**Calculated minimum direct gap and formation energy of crystals of space group C2**

We calculated the minimum direct gap and formation energy of 10 crystals of space group C2 with PBE, using VASP, and collect the results here. Unlike the other columns, the mean atomic mass is taken from the formula rather than calculated.

```
crystal      mean atomic mass (u)  minimum direct gap (eV)  formation energy (eV/atom)
Li6TaNbO16                  23.81                    2.331                      -1.421
Na6TaNbO16                  27.82                    2.714                      -1.379
LuB3O6                      30.34                    5.375                      -2.778
K6TaNbO16                   31.85                    3.038                      -1.449
TiGe2O6                     32.12                    4.063                      -2.092
HfSi2O6                     36.74                    5.284                      -2.985
LuYTa2O8                    62.81                    4.192                      -3.285
Ge4Se5S3                    65.13                    1.905                      -0.273
Si2SnSe6                    72.08                    0.909                      -0.301
AlInHgSe2S2                 80.64                    1.280                      -0.601
```

Of all the crystals listed, LuB3O6 has the largest minimum direct gap (5.375 eV) and Si2SnSe6 the smallest (0.909 eV). On the whole, a higher formation energy goes with a smaller minimum direct gap, but not in every case.

Compare LuB3O6 and LuYTa2O8. The formation energy is higher for LuB3O6 (-2.778 eV/atom against -3.285 eV/atom), but the minimum direct gap of LuB3O6 is larger (5.375 eV against 4.192 eV), contrary to the trend. Along Li6TaNbO16 2.331 eV, Na6TaNbO16 2.714 eV, K6TaNbO16 3.038 eV, where one element moves down its group and the rest stays the same, the minimum direct gap goes up at every step. The 3 crystals that contain selenium have a mean minimum direct gap of 1.365 eV, and the others one of 3.857 eV.